For this report I calculated the band gap and mean nearest-neighbour distance of 18 crystals of two elements, using r2SCAN+D3(BJ) in VASP 6.6.1, and the results are gathered in the table below. The mean atomic mass was not calculated but simply worked out from each formula.

<table>
<tr><th>crystal</th><th>structure</th><th>band gap (eV)</th><th>mean nearest-neighbour distance (Å)</th><th>mean atomic mass (u)</th></tr>
<tr><td>Au2Bi</td><td>cubic Laves</td><td>0.0</td><td>2.983</td><td>201</td></tr>
<tr><td>ZrTe3</td><td>P2_1/m</td><td>0.0</td><td>2.899</td><td>119</td></tr>
<tr><td>ZrTe5</td><td>Cmcm</td><td>0.0</td><td>2.885</td><td>122</td></tr>
<tr><td>TiTe2</td><td>Pa-3</td><td>0.0</td><td>2.859</td><td>101</td></tr>
<tr><td>CdSe</td><td>NiAs type</td><td>0.6</td><td>2.841</td><td>96</td></tr>
<tr><td>TeBr</td><td>C2/m</td><td>1.0</td><td>2.745</td><td>104</td></tr>
<tr><td>Te2S</td><td>Fmmm</td><td>0.0</td><td>2.743</td><td>96</td></tr>
<tr><td>ZrBr3</td><td>P6_3/mcm</td><td>0.0</td><td>2.695</td><td>83</td></tr>
<tr><td>HgBr2</td><td>P4_2/nmc</td><td>1.7</td><td>2.652</td><td>120</td></tr>
<tr><td>TeCl2</td><td>rutile</td><td>1.1</td><td>2.629</td><td>66</td></tr>
<tr><td>GaTe</td><td>R-3m</td><td>0.4</td><td>2.541</td><td>99</td></tr>
<tr><td>SiTe2</td><td>C2/c</td><td>0.5</td><td>2.523</td><td>94</td></tr>
<tr><td>As2Se3</td><td>Pnma</td><td>0.9</td><td>2.424</td><td>77</td></tr>
<tr><td>SiGe3</td><td>P3m1</td><td>0.5</td><td>2.413</td><td>61</td></tr>
<tr><td>GeS2</td><td>P3_121</td><td>2.2</td><td>2.225</td><td>46</td></tr>
<tr><td>SnO2</td><td>P6_3mc</td><td>2.4</td><td>2.090</td><td>50</td></tr>
<tr><td>HgO</td><td>P3_121</td><td>1.4</td><td>2.063</td><td>108</td></tr>
<tr><td>Ag2O</td><td>Pn-3m</td><td>0.3</td><td>2.047</td><td>77</td></tr>
</table>

The mean nearest-neighbour distance ranges from 2.047 Å for Ag2O up to 2.983 Å for Au2Bi. The data suggest that the mean atomic mass tends to increase with the mean nearest-neighbour distance, even if not every crystal follows this. ZrBr3 goes against this. Its mean nearest-neighbour distance is larger than that of HgO (2.695 Å against 2.063 Å), yet its mean atomic mass is lower (83 u against 108 u).